**Calculated band gap and mean nearest-neighbour distance of films with (100) faces that contain oxygen**

Listed in this table are 18 films with (100) faces that contain oxygen, together with their band gap and mean nearest-neighbour distance. All values were calculated with PBEsol using Quantum ESPRESSO.

```
crystal          crystal structure                    film  band gap (eV)  mean nearest-neighbour distance (Å)
CO2(100)                  P4_12_12                   6.0 Å            4.7                                 1.29
Al3Cu2AgO6(100)               C2/m                   6.5 Å            0.3                                 1.81
TiVO4(100)                 P-42_1m                   9.1 Å            0.0                                 1.82
TiGeO4(100)                   Cmmm                  12.8 Å            1.6                                 1.85
TiO2(100)                   rutile                  11.5 Å            2.1                                 1.87
NbVO4(100)                 P-42_1m                   9.4 Å            0.0                                 1.90
TiIrO4(100)                   Cmmm                  12.8 Å            0.0                                 1.92
MgZn3O4(100)                  Imm2                   6.9 Å            1.3                                 1.93
IrO2(100)                   rutile                   4.5 Å            0.0                                 1.94
NbWO4(100)                       –  10 Å, O at the surface            0.0                                 1.96
TaWO4(100)                    Cmmm                  14.0 Å            0.0                                 1.97
CaLaAlO4(100)                 I4mm                   5.6 Å            2.2                                 2.01
Sc2O3(100)                    C2/m                  11.3 Å            3.7                                 2.04
ZrHfO4(100)                   Cmmm                   3.4 Å            0.0                                 2.04
KLaTiO4(100)                P4/nmm                   3.8 Å            3.7                                 2.06
RbAuO2(100)                   Cmcm                   4.7 Å            1.6                                 2.17
Ca2CuCl2O2(100)             I4/mmm                   5.7 Å            0.0                                 2.28
LaClO(100)                  P4/nmm                   4.1 Å            4.7                                 2.49
```

Of the crystals in the table, LaClO(100) has the largest mean nearest-neighbour distance, at 2.49 Å, and CO2(100) the smallest, at 1.29 Å. The values of the mean nearest-neighbour distance and those of the band gap vary independently of one another, as far as this table shows. A similar mean nearest-neighbour distance, 2.04 Å for ZrHfO4(100) and 2.06 Å for KLaTiO4(100), is accompanied here by a distinct difference in band gap, 0.0 eV as compared with 3.7 eV.